# Calculated gap between filled and empty levels and maximum atomic spin moment for point defects in crystals that contain sulfur

For 9 point defects in crystals that contain sulfur, the gap between filled and empty levels and maximum atomic spin moment were calculated with r2SCAN, using VASP, and are listed in the table. The structures used here come from an earlier relaxation with PBEsol.

```
crystal     crystal structure                                                                   defect  gap between filled and empty levels (eV)  max. spin moment of an atom (μB)
CaLi2GeSO3                 Cm                                               Sb-doped, cell of 32 atoms                                       0.7                              0.20
Li3BiS3                   R3c                                                                   25% Pb                                       0.1                              0.18
LuVS4                I4_1/amd                                               Mo-doped, cell of 36 atoms                                       0.0                              0.47
Mg3CdS4                   R3m      In-doped, −1.5% biaxial strain in the (111) plane, cell of 32 atoms                                       0.0                              0.25
AlGa5Se3S3                  –  Se-on-Ga antisite (next to 1 Al, 2 S and 1 Se), sheet, cell of 36 atoms                                       0.2                              0.14
Al2CdS4                   I-4                                             Cd vacancy, cell of 34 atoms                                       0.0                              0.26
Zn2SeS                    R3m                                               In-doped, cell of 28 atoms                                       0.0                              0.25
Bi2SO2                 I4/mmm                                             Bi vacancy, cell of 24 atoms                                       0.0                              0.32
Ga2TeS2                I4_1md                                                                   25% Zn                                       0.0                              0.32
```

Crystals with a larger maximum atomic spin moment tend to have a smaller gap between filled and empty levels. For Sb-doped CaLi2GeSO3 and Li3BiS3 with 25% Pb, the relation is reversed. The maximum atomic spin moment of Sb-doped CaLi2GeSO3 is larger (0.20 μB against 0.18 μB), but its gap between filled and empty levels is larger (0.7 eV against 0.1 eV).